The table below holds 12 crystals that contain selenium. Its columns give the minimum direct gap, maximum zone-centre phonon frequency without LO shift and minimum optical phonon frequency. The values come from calculations with PBE+D3(BJ) in Quantum ESPRESSO 7.5. The column for mean atomic mass comes from the chemical formula alone.

| crystal | minimum direct gap (eV) | max. phonon at Γ, no LO shift (cm⁻¹) | min. optical phonon at Γ (cm⁻¹) | mean atomic mass (u) |
|---|---|---|---|---|
| In4Se3S (Pm) | 0.4 | 269.8 | 39.75 | 91.0 |
| RbMg2AsSe (I-4m2) | 0.7 | 320.3 | 34.43 | 57.6 |
| HgPbSe2 (R3m) | 0.7 | 168.4 | 17.49 | 141.4 |
| MgIn2Se4 (spinel) | 0.9 | 264.1 | 35.43 | 81.4 |
| LiSe2ClO2 (Imm2) | 0.9 | 876.3 | −53.46 | 38.7 |
| Ga4Se3S (Pm) | 0.9 | 320.4 | 58.28 | 68.5 |
| MgIn2Se4 (I-42d) | 1.1 | 282.9 | −34.64 | 81.4 |
| Al4TeSe2S (P3m1) | 1.3 | 462.1 | 22.15 | 53.2 |
| Al2Se2BrCl (Pmm2) | 1.5 | 384.4 | 64.61 | 54.5 |
| Bi2SeO2 (I4/mmm) | 1.5 | 434.4 | 54.12 | 105.8 |
| SiSe2 (Ibam) | 1.8 | 492.7 | 55.83 | 62.0 |
| Al4SeS3 (P3m1) | 2.4 | 490.8 | 25.86 | 35.4 |

The minimum optical phonon frequency is highest for Al2Se2BrCl (64.61 cm⁻¹). It is lowest for LiSe2ClO2 (−53.46 cm⁻¹). There is no clear tendency linking the minimum direct gap to the minimum optical phonon frequency here.

In the phonon table, a negative frequency stands for an imaginary one. An imaginary frequency means that the structure is not stable in this form.